**Fermi velocity and density of states near the Fermi level of crystals of space group P4mm**

Below are 9 crystals of space group P4mm. Their Fermi velocity and density of states near the Fermi level were calculated with PBE. The program was CP2K. Structure relaxation was done separately, with PBEsol. The mean atomic mass was not calculated. It is taken from the formula.

\begin{tabular}{lrrr}
\hline
crystal & mean Fermi velocity (×10⁵ m/s) & mean atomic mass (u) & DOS within 0.2 eV of the Fermi level (states/eV per atom) \\
\hline
TiAlCoCu & 2.952 & 49.33 & 0.708 \\
AlGaNiRu & 5.315 & 64.12 & 0.345 \\
NbAlCoRu & 2.931 & 69.97 & 0.717 \\
CrInFeCu & 1.659 & 71.55 & 1.738 \\
TaAlCoNi & 3.627 & 81.39 & 0.650 \\
TiAlCoIr & 2.916 & 81.50 & 0.505 \\
TaAlNiCu & 4.521 & 82.54 & 0.701 \\
TiAlRhIr & 3.059 & 92.49 & 0.778 \\
PtIrSiGe & 5.092 & 122.00 & 0.394 \\
\hline
\end{tabular}

The density of states near the Fermi level and the Fermi velocity tend to move in opposite directions. There may be exceptions. Not every pair follows the trend. For TiAlRhIr, the density of states near the Fermi level is 0.778 states/eV per atom and the Fermi velocity is 3.059 ×10⁵ m/s. For TiAlCoIr, they are 0.505 states/eV per atom and 2.916 ×10⁵ m/s. So TiAlRhIr has the higher density of states near the Fermi level but the higher Fermi velocity. 3 crystals in the table contain copper. Their mean density of states near the Fermi level is 1.049 states/eV per atom. The mean for the others is 0.565 states/eV per atom.